Calculated data: maximum atomic spin moment, degree of spin polarisation near the Fermi level and density of 6 crystals of three elements. Method: PBEsol. Program: VASP.

```
crystal    structure  max. spin moment of an atom (μB)  degree of spin polarisation (%)  density (g/cm³)
Al5CoCu3        P2/m                              0.56                            13.71            4.681
Fe3GeN          Cmcm                              1.63                            49.31            8.260
HfMoO4          Cmmm                              1.69                            98.30            7.908
Fe3Ni4Pt        R-3m                              2.57                            66.19           10.871
MnCo2Ni5        Cmmm                              2.86                            38.98            9.152
Fe5Co3Pd2     P4/mmm                              2.98                            64.72            9.336
```

Fe3Ni4Pt has the highest density in the table, 10.871 g/cm³. Al5CoCu3 has the lowest density, 4.681 g/cm³. A higher density mostly goes with a larger maximum atomic spin moment in this table. Fe3GeN goes against this: its density is higher than that of HfMoO4 (8.260 g/cm³ against 7.908 g/cm³), yet its maximum atomic spin moment is smaller (1.63 μB against 1.69 μB). The 3 crystals that contain iron have a mean density of 9.489 g/cm³. The others have a mean density of 7.247 g/cm³.